Listed here are 13 crystals of four elements with their longitudinal speed of sound, minimum optical phonon frequency, transverse speed of sound and shear modulus, all calculated with SevenNet-0 using SevenNet.

| crystal | structure | longitudinal speed of sound (km/s) | min. optical phonon at Γ (cm⁻¹) | transverse speed of sound (km/s) | shear modulus (GPa) |
|---|---|---|---|---|---|
| TiSiN2O | Cm | 8.19 | 134.5 | 4.431 | 58.3 |
| YSc2Al2N5 | R3m | 8.45 | 81.2 | 4.079 | 76.3 |
| Mg2ZrGeO6 | R3 | 7.06 | 156.9 | 3.876 | 69.9 |
| Zr4Hf2C3N3 | C2/m | 6.81 | 113.4 | 3.781 | 126.1 |
| Hf2Ti3NbN6 | Cm | 6.83 | 84.2 | 3.393 | 101.6 |
| La2AlGaO6 | C2/m | 5.89 | 46.8 | 2.755 | 50.9 |
| Ca2FeMoSi2 | P-4m2 | 4.52 | 117.4 | 2.647 | 27.1 |
| AlInCdO4 | R3m | 5.70 | 66.5 | 2.426 | 34.9 |
| Be3CdTe2S2 | Cmm2 | 4.33 | 59.1 | 2.182 | 21.4 |
| Fe3Co3Pb2C2 | Pmmm | 4.35 | 55.5 | 2.096 | 47.4 |
| Ga5InSb3As3 | Cm | 3.62 | 46.0 | 1.860 | 18.2 |
| ZnAg2SiS4 | I-42m | 4.06 | 44.3 | 1.833 | 14.3 |
| Ba3Cd3SiGe2 | R32 | 3.36 | 44.8 | 1.658 | 14.9 |

The shear modulus ranges from 14.3 GPa for ZnAg2SiS4 to 126.1 GPa for Zr4Hf2C3N3. Where the shear modulus is higher, the longitudinal speed of sound is generally higher too. One departure from the tendency involves Zr4Hf2C3N3 and TiSiN2O. Although Zr4Hf2C3N3 has the higher shear modulus of the two, at 126.1 GPa against 58.3 GPa, its longitudinal speed of sound of 6.81 km/s is lower than the 8.19 km/s of TiSiN2O. Taking the 4 crystals that contain nitrogen separately gives a mean shear modulus of 90.6 GPa, while the remaining crystals average 33.2 GPa.